**Change in volume per atom and distance to the site's neighbours computed for a set of cadmium-doped crystals**

What follows are 11 cadmium-doped crystals with their change in volume per atom and distance to the site's neighbours. Every value comes from our own PBE+D3(BJ) calculations in CP2K.

```
crystal     crystal structure                      defect  change in volume (%)  mean distance to neighbours (Å)
AlP               zinc blende  Cd-doped, cell of 32 atoms                  1.31                           2.5192
In4As3P                 P-4m2  Cd-doped, cell of 32 atoms                 −0.33                           2.6059
K3BiO3                  P2_13  Cd-doped, cell of 28 atoms                 −1.49                           2.1117
BaHg                CsCl type  Cd-doped, cell of 32 atoms                  0.23                           3.6385
In2BiSbTe6                 Cm  Cd-doped, cell of 30 atoms                 −0.88                           3.0192
GaIn2AsP2                P3m1  Cd-doped, cell of 24 atoms                  1.48                           2.5987
Hg2TeS                   P3m1  Cd-doped, cell of 36 atoms                 −0.13                           2.7256
AlCuTe2                 I-42d  Cd-doped, cell of 32 atoms                  1.06                           2.7878
In3Sb2P                  P3m1  Cd-doped, cell of 24 atoms                 −0.73                           2.7227
NaBi                   P4/mmm  Cd-doped, cell of 32 atoms                 −0.60                           3.3800
AlGaInP3                 P3m1  Cd-doped, cell of 36 atoms                  0.94                           2.5548
```

The change in volume per atom ranges from −1.49 % for Cd-doped K3BiO3 up to 1.48 % for Cd-doped GaIn2AsP2. Do not look for a trend between the distance to the site's neighbours and the change in volume per atom here, because the table does not show one. The distance to the site's neighbours barely differs between Cd-doped In4As3P (2.6059 Å) and Cd-doped GaIn2AsP2 (2.5987 Å). The change in volume per atom does: −0.33 % against 1.48 %.